The table below lists the band gap, surface energy and ionisation energy of 8 films with (100) faces that contain oxygen. I calculated all values with LDA in VASP 6.6.1.

```
crystal         crystal structure   film  band gap (eV)  surface energy (J/m²)  ionisation energy (eV)
Bi2TeO2(100)               I4/mmm  7.9 Å          0.501                   0.67                     4.5
BaBiClO2(100)                Cmcm  8.7 Å          1.634                   1.06                     4.9
CeO2(100)                I4_1/amd  6.4 Å          1.643                   0.83                     5.3
Sr2HfTiO6(100)               I4/m  5.5 Å          3.595                   1.26                     5.7
HfO2(100)                P4_2/nmc  7.0 Å          3.623                   1.44                     6.0
Sr2HfSnO6(100)               I4/m  8.5 Å          2.569                   1.49                     6.3
Ga2O3(100)                   C2/m  5.9 Å          2.347                   0.71                     7.3
SnSiO4(100)               P-42_1m  8.9 Å          1.956                   1.36                     7.9
```

The surface energies range from 0.67 J/m² for Bi2TeO2(100) up to 1.49 J/m² for Sr2HfSnO6(100). I see a general tendency for the band gap to be larger when the surface energy is higher. It is a tendency, not a law. BaBiClO2(100) and Ga2O3(100) break the pattern. With 1.06 J/m², BaBiClO2(100) has the higher surface energy (against 0.71 J/m² for Ga2O3(100)), while its band gap of 1.634 eV is smaller than the 2.347 eV of Ga2O3(100). On average, the surface energy is 1.40 J/m² for the 3 crystals that contain hafnium and 0.93 J/m² for the rest.